Below are 7 crystals with the zinc-blende structure. For each one, the table shows the estimated Vickers hardness and band gap that come out of our TPSS calculations in VASP.

| crystal | estimated Vickers hardness (GPa) | band gap (eV) |
|---|---|---|
| InAs | 4 | 0.00 |
| AlSb | 4 | 1.32 |
| InP | 5 | 0.59 |
| AlAs | 6 | 1.54 |
| AlP | 7 | 1.68 |
| GaP | 8 | 1.67 |
| AlN | 18 | 3.29 |

AlN 18 GPa, AlP 7 GPa, AlAs 6 GPa, AlSb 4 GPa: we swap one element for the next one down its group, and the estimated Vickers hardness goes down at every step. If we compare any two crystals, the one with the higher estimated Vickers hardness most often has the larger band gap as well. InP breaks this: its estimated Vickers hardness is 5 GPa against 4 GPa for AlSb, so it has the higher estimated Vickers hardness, yet its band gap of 0.59 eV is smaller than the 1.32 eV of AlSb.